Here are 17 crystals that contain gallium, each with its density and band gap. The numbers come from calculations with vdW-DF-cx, run in SIESTA.

```
crystal,density (g/cm³),band gap (eV)
SrGa2Se4 (Cccm),4.766,1.8
Ga2AsN (Cm),5.552,0.0
GaAsP2S6 (R3),3.011,0.8
BaGa2H2 (P-3m1),5.410,0.0
VGaAs2I2 (Cm),5.489,0.0
Ga3InSb3P (Pm),5.197,0.0
ScAlGaInO6 (R3),5.412,3.0
LaGaO3 (cubic perovskite),7.231,3.3
GaInSbAs (Cm),5.408,0.0
GaAuBi2 (P4/mmm),11.729,0.0
GaSb3Te4Se2 (Cm),6.143,0.0
GaInTe2 (R-3m),6.490,0.0
VGa (P4/mmm),7.274,0.0
Ga2PN (P-6m2),3.874,0.0
GaInAs2 (R3m),5.264,0.0
GaInSb2 (P3m1),5.452,0.0
GaCuI3Br (Cm),5.589,0.0
```

There is no clear link between the band gap and the density in these crystals. The density spans a range from 3.011 g/cm³ for GaAsP2S6 to 11.729 g/cm³ for GaAuBi2. The 3 crystals that contain phosphorus have a mean density of 4.027 g/cm³. The others average 6.229 g/cm³.